Calculations with LDA, run in CP2K, provide the degree of spin polarisation near the Fermi level and density of states near the Fermi level of the 10 crystals of two elements in the table below.

| crystal | degree of spin polarisation (%) | DOS within 0.2 eV of the Fermi level (states/eV per atom) |
|---|---|---|
| VS2 (P6_3/mmc) | 7.47 | 0.91 |
| Fe3Si (Fm-3m) | 13.07 | 0.72 |
| MnSe (rock salt) | 18.53 | 0.53 |
| CoS (P4/nmm) | 21.52 | 0.97 |
| LaNi5 (P6/mmm) | 22.91 | 1.00 |
| FeTe (P4/nmm) | 30.79 | 0.63 |
| CoCu (WC type) | 67.91 | 1.03 |
| CrS2 (I-42d) | 70.33 | 0.46 |
| MnAl (CsCl type) | 82.18 | 1.02 |
| CrS2 (CdI2 type) | 82.89 | 0.64 |

In this table, the degree of spin polarisation near the Fermi level and the density of states near the Fermi level show no clear relation. The lowest degree of spin polarisation near the Fermi level belongs to VS2 (7.47 %), the highest degree of spin polarisation near the Fermi level to CrS2 (CdI2 type) (82.89 %).